### Films with (110) faces: density of states near the Fermi level and work function

The table below gives density of states near the Fermi level and work function for 16 films with (110) faces, calculated with revPBE using GPAW. The atomic positions and cell shapes were taken from a prior relaxation with PBE.

```json
[
  {"crystal": "WSiGe(110)", "crystal structure": "I4mm", "film": "11.6 Å", "DOS within 0.2 eV of the Fermi level (states/eV per atom)": 0.6, "work function (eV)": 4.2},
  {"crystal": "PdPtSi2(110)", "crystal structure": "Pmc2_1", "film": "9.2 Å", "DOS within 0.2 eV of the Fermi level (states/eV per atom)": 0.3, "work function (eV)": 4.8},
  {"crystal": "LiGaAgPTe(110)", "crystal structure": "–", "film": "10 Å, Ag at the surface", "DOS within 0.2 eV of the Fermi level (states/eV per atom)": 0.3, "work function (eV)": 4.6},
  {"crystal": "SrMg(110)", "crystal structure": "CsCl type", "film": "17.8 Å", "DOS within 0.2 eV of the Fermi level (states/eV per atom)": 1.0, "work function (eV)": 2.7},
  {"crystal": "Li2GaPTe(110)", "crystal structure": "–", "film": "10 Å, Li at the surface", "DOS within 0.2 eV of the Fermi level (states/eV per atom)": 0.2, "work function (eV)": 4.4},
  {"crystal": "WMo6(110)", "crystal structure": "C2/m", "film": "8.7 Å", "DOS within 0.2 eV of the Fermi level (states/eV per atom)": 1.0, "work function (eV)": 4.2},
  {"crystal": "ZnPt(110)", "crystal structure": "P4/mmm", "film": "10.2 Å", "DOS within 0.2 eV of the Fermi level (states/eV per atom)": 0.3, "work function (eV)": 4.5},
  {"crystal": "TiRu(110)", "crystal structure": "CsCl type", "film": "13.1 Å", "DOS within 0.2 eV of the Fermi level (states/eV per atom)": 0.6, "work function (eV)": 4.3},
  {"crystal": "TiCo(110)", "crystal structure": "–", "film": "8 Å, Ti at the surface", "DOS within 0.2 eV of the Fermi level (states/eV per atom)": 0.8, "work function (eV)": 4.0},
  {"crystal": "Co2NiIr(110)", "crystal structure": "Pmmm", "film": "8.4 Å", "DOS within 0.2 eV of the Fermi level (states/eV per atom)": 1.5, "work function (eV)": 5.0},
  {"crystal": "YAu(110)", "crystal structure": "CsCl type", "film": "12.7 Å", "DOS within 0.2 eV of the Fermi level (states/eV per atom)": 0.7, "work function (eV)": 3.2},
  {"crystal": "TiCo2Pt(110)", "crystal structure": "–", "film": "8 Å, Pt at the surface", "DOS within 0.2 eV of the Fermi level (states/eV per atom)": 1.1, "work function (eV)": 4.7},
  {"crystal": "TiVSi4(110)", "crystal structure": "F222", "film": "4.1 Å", "DOS within 0.2 eV of the Fermi level (states/eV per atom)": 0.7, "work function (eV)": 3.8},
  {"crystal": "NbC(110)", "crystal structure": "zinc blende", "film": "13.7 Å", "DOS within 0.2 eV of the Fermi level (states/eV per atom)": 0.5, "work function (eV)": 3.8},
  {"crystal": "Nb(110)", "crystal structure": "bcc", "film": "11.7 Å", "DOS within 0.2 eV of the Fermi level (states/eV per atom)": 1.4, "work function (eV)": 4.4},
  {"crystal": "Au(110)", "crystal structure": "fcc", "film": "13.3 Å", "DOS within 0.2 eV of the Fermi level (states/eV per atom)": 0.2, "work function (eV)": 4.4}
]
```

Of the crystals listed, Co2NiIr(110) has the largest work function (5.0 eV) and SrMg(110) the smallest (2.7 eV). In this table the work function and the density of states near the Fermi level show no clear relation. If you separate the 3 crystals that contain platinum from the others, their mean work function is 4.7 eV, against 4.1 eV for the remainder.